Listed below are 7 crystals of two elements together with their band gaps. These quantities were computed with r2SCAN+D3(BJ), and the calculations were run in VASP 6.6.1. The mean atomic mass follows from the formula of each compound and is included for reference, not as a calculated result.

| crystal | mean atomic mass (u) | band gap (eV) |
|---|---|---|
| BH3 (P2_1/c) | 3.5 | 5.87 |
| SiO2 (I4_122) | 20.0 | 5.58 |
| Si16C (P1) | 27.1 | 0.00 |
| CaO (zinc blende) | 28.0 | 3.74 |
| SrO (zinc blende) | 51.8 | 2.90 |
| CdSe (zinc blende) | 95.7 | 1.07 |
| InSe (rock salt) | 96.9 | 0.00 |

On average, the band gap is 4.07 eV for the 3 crystals that contain oxygen and 1.74 eV for the others. As a rule, though with some deviations, the crystals whose band gap is larger are those whose mean atomic mass is lower. One deviation concerns SrO and Si16C. The band gap is larger for SrO, at 2.90 eV against 0.00 eV, but the mean atomic mass of SrO, 51.8 u, is higher than that of Si16C, 27.1 u.